**Crystals that contain lead and their calculated minimum direct gaps**

The following table contains minimum direct gaps for 19 crystals that contain lead. The values were calculated with GPAW at the WC level. All crystal structures had first been relaxed with PBEsol before the values were calculated. No calculation is required for the mean atomic mass, which is determined by the formula.

```
crystal,structure,minimum direct gap (eV),mean atomic mass (u)
GePbO4,Pmn2_1,0.316,57.3
CdSnPbS3,P3m1,0.334,89.1
Ba2TiPbO6,P4/mmm,0.439,62.6
ZnHgPbS3,P3m1,0.679,94.9
SiGe2PbO8,Cmmm,0.731,42.4
Cu4PbP10,R3m,0.859,51.4
Ba2ZrPbO6,P4/mmm,0.888,66.9
Ba2HfPbO6,P4/mmm,0.895,75.6
HgPbAsBr,R3m,1.131,140.7
Ca2TiPbO6,I4/m,1.682,43.1
CdSnPbCl6,P312,1.723,72.3
TiSnPb2O6,P4/mmm,1.799,67.7
BaTi2PbO6,Pm,1.953,53.6
SrTi2PbO6,I4mm,2.065,48.7
ZrTiPb2O6,P4/mmm,2.165,64.9
PbZrO3,I4/m,2.213,69.3
PbZrO3,P4mm,2.550,69.3
LaTa3Pb3O12,R3m,2.914,78.7
K2PbF4,I4/mmm,3.415,51.6
```

The largest minimum direct gap in the table is found for K2PbF4 (3.415 eV), the smallest for GePbO4 (0.316 eV). No systematic connection is found between the minimum direct gap and the mean atomic mass of the crystals listed. Along Ba2TiPbO6 0.439 eV, Ba2ZrPbO6 0.888 eV, Ba2HfPbO6 0.895 eV, where only one element changes down a group of the periodic table, the minimum direct gap increases steadily.